Computed values of density, effective electron mass, formation energy and volume per atom for crystals that contain cadmium

GPAW calculations with PBEsol provided the density, effective electron mass, formation energy and volume per atom of the 9 crystals that contain cadmium in the table.

| crystal | density (g/cm³) | electron mass (mₑ) | formation energy (eV/atom) | volume per atom (Å³) |
|---|---|---|---|---|
| Cd2Sb2O7 (Fd-3m) | 7.087 | 0.195 | -1.410 | 12.361 |
| Zn3CdSi2Ge2O12 (P1) | 6.398 | 0.256 | -1.793 | 9.110 |
| CdZnS2 (Cm) | 4.620 | 0.140 | -0.724 | 21.737 |
| Mg2ZnCdO4 (P4mm) | 5.716 | 0.247 | -1.914 | 10.545 |
| SrCdAsI (Pmm2) | 4.117 | 0.202 | -0.734 | 40.517 |
| MgCdSi2As4 (I-4) | 4.344 | 0.124 | -0.192 | 23.535 |
| K2CdCl2F2 (I4/mmm) | 2.799 | 0.522 | -1.998 | 25.384 |
| CdBiS2Cl (Pnma) | 6.043 | 0.408 | -0.688 | 23.135 |
| BaCdCl2F2 (R-3m) | 4.164 | 0.635 | -2.115 | 23.838 |

The effective electron mass is largest for BaCdCl2F2, at 0.635 mₑ, and smallest for MgCdSi2As4, at 0.124 mₑ. Where the effective electron mass is larger, the formation energy is mostly lower.

CdBiS2Cl departs from this tendency: its effective electron mass is larger than that of Cd2Sb2O7 (0.408 mₑ against 0.195 mₑ), yet its formation energy is higher (-0.688 eV/atom against -1.410 eV/atom). The mean effective electron mass is 0.522 mₑ for the 3 crystals that contain chlorine and 0.194 mₑ for the rest.